Crystals of space group P-3m1 that contain selenium: band gaps

Calculations with LDA in PySCF give the band gaps of the 9 crystals of space group P-3m1 that contain selenium shown in the table. Before the calculations, each structure was relaxed using PBE+D3(BJ). Note on the columns: the mean atomic mass is obtained from the formula, not from the calculations.

```json
[
  {"crystal": "MoTeSe", "mean atomic mass (u)": 100.8, "band gap (eV)": 0.30},
  {"crystal": "ZrPtSe4", "mean atomic mass (u)": 100.4, "band gap (eV)": 0.00},
  {"crystal": "ReWSe2S2", "mean atomic mass (u)": 98.7, "band gap (eV)": 0.00},
  {"crystal": "WSeS", "mean atomic mass (u)": 98.3, "band gap (eV)": 0.69},
  {"crystal": "HfSeS", "mean atomic mass (u)": 96.5, "band gap (eV)": 0.51},
  {"crystal": "Sn2Se3S", "mean atomic mass (u)": 84.4, "band gap (eV)": 0.00},
  {"crystal": "WMoSe2S2", "mean atomic mass (u)": 83.6, "band gap (eV)": 0.29},
  {"crystal": "SnSeS", "mean atomic mass (u)": 76.6, "band gap (eV)": 0.43},
  {"crystal": "VWSe2S2", "mean atomic mass (u)": 76.1, "band gap (eV)": 0.00}
]
```

Plotting the mean atomic mass against the band gap for these entries gives no recognizable trend.